Minimum optical phonon frequency and density of crystals that contain palladium, calculated values

The following table gives the minimum optical phonon frequency and density for 11 crystals that contain palladium. These values come from r2SCAN calculations carried out in VASP.

| crystal | min. optical phonon at Γ (cm⁻¹) | density (g/cm³) |
|---|---|---|
| ThPd2H2 (P6/mmm) | 60 | 10.9 |
| ScPd3 (Cu3Au type) | 134 | 9.6 |
| MgPd3 (Cu3Au type) | 134 | 9.4 |
| ThPd2Si2 (I4/mmm) | 87 | 9.3 |
| YPdBi (half-Heusler) | 126 | 9.0 |
| TiPdSn (half-Heusler) | 191 | 7.7 |
| PdS (NiAs type) | 86 | 7.1 |
| YCdPd (half-Heusler) | 115 | 7.0 |
| ScPdSn (half-Heusler) | 150 | 6.9 |
| Pd3PtSi8 (Pm-3m) | 63 | 6.4 |
| Al3Pd2 (P-3m1) | 149 | 6.1 |

Across these crystals, the minimum optical phonon frequency does not follow the density in any clear way. ThPd2H2 has the highest density in the table, and Al3Pd2 has the lowest density.